Point defects in crystals that contain titanium: outward shift of the neighbours, maximum shift of a host atom and defect formation energy

This table gives 9 point defects in crystals that contain titanium and their outward shift of the neighbours, maximum shift of a host atom and defect formation energy. All values come from SevenNet-0 calculations run in SevenNet 0.13.0.

| crystal | crystal structure | defect | mean outward shift of neighbours (Å) | max. shift of a host atom (Å) | defect formation energy (eV) |
|---|---|---|---|---|---|
| TiC | zinc blende | Ti vacancy, cell of 53 atoms | 0.498 | 0.498 | 6.9 |
| Ba2SrTi3O9 | P4mm | O vacancy (site 4 of 6), cell of 29 atoms | 0.369 | 0.369 | 4.9 |
| BaTiO3 | Amm2 | O vacancy (next to 1 Ti), cell of 29 atoms | 0.353 | 0.364 | 4.9 |
| TiRuO4 | P-42_1m | O vacancy (next to 1 Ru and 2 Ti), cell of 23 atoms | 0.268 | 0.356 | 2.6 |
| TiO2 | Pnma | O vacancy (3-fold site), cell of 23 atoms | 0.115 | 0.402 | 5.3 |
| Ti2CN | R-3m | N vacancy, cell of 27 atoms | 0.099 | 0.102 | 2.6 |
| Ti4AlInN2 | P-6m2 | In-on-Ti antisite (site 1 of 2), cell of 32 atoms | 0.093 | 0.166 | 3.3 |
| BaCaTi2O6 | Amm2 | O vacancy (3-fold site), cell of 29 atoms | 0.048 | 0.312 | 4.7 |
| ZrTi3N4 | Pm-3m | Zr vacancy, cell of 31 atoms | −0.019 | 0.118 | 3.6 |

The defect formation energy and the maximum shift of a host atom tend to rise together. A higher defect formation energy usually goes with a larger maximum shift of a host atom. Compare the Zr vacancy in ZrTi3N4 and the O vacancy in TiRuO4. The defect formation energy is 3.6 eV for the Zr vacancy in ZrTi3N4 and 2.6 eV for the O vacancy in TiRuO4. The maximum shift of a host atom is 0.118 Å for the Zr vacancy in ZrTi3N4 and 0.356 Å for the O vacancy in TiRuO4. So the Zr vacancy in ZrTi3N4 has the higher defect formation energy but the smaller maximum shift of a host atom. The table holds 3 crystals that contain nitrogen. The mean defect formation energy is 3.2 eV for these and 4.9 eV for the rest.

Only neutral defects are considered. The pure elements serve as the source and sink of the exchanged atoms.